Below are the density of states near the Fermi level and work function of 14 films with (010) faces, obtained from PBEsol calculations in GPAW. Structural relaxation preceded these calculations and used PBE.

```
crystal             crystal structure                     film  DOS within 0.2 eV of the Fermi level (states/eV per atom)  work function (eV)
ZrTiSi2(010)                        –   8 Å, Zr at the surface                                                        0.6                3.37
Nb3CN2(010)                      Immm                    8.8 Å                                                        0.5                3.42
HfTiSi2(010)                        –   8 Å, Hf at the surface                                                        0.6                3.65
ZrSi(010)                        Pnma                    3.8 Å                                                        0.6                3.95
VMoH(010)                          Cm                    7.9 Å                                                        0.6                4.07
Fe3Co(010)                       Cmmm                    6.0 Å                                                        0.9                4.13
Cu2Au2Sn3Pb(010)                    –  11 Å, Pb at the surface                                                        0.5                4.20
CuAuSn2(010)                        –  11 Å, Sn at the surface                                                        0.5                4.50
NiSb2(010)                       Pnnm                   15.9 Å                                                        0.5                4.53
WSiGe(010)                       Pmmn                   16.1 Å                                                        0.6                4.54
CoAuSi2(010)                   Pmn2_1                   11.0 Å                                                        0.4                4.71
Pt2W10Si15Ge3(010)                  –  12 Å, Pt at the surface                                                        0.5                4.88
PtIrGe2(010)                   Pmc2_1                   18.8 Å                                                        0.2                4.91
WP2(010)                       Cmc2_1                   16.8 Å                                                        0.3                4.94
```

Crystals with a larger work function tend to have a lower density of states near the Fermi level. One departure from this trend concerns WSiGe(010) and Nb3CN2(010). Although the work function of WSiGe(010) is larger (4.54 eV versus 3.42 eV), its density of states near the Fermi level is higher (0.6 states/eV per atom versus 0.5 states/eV per atom).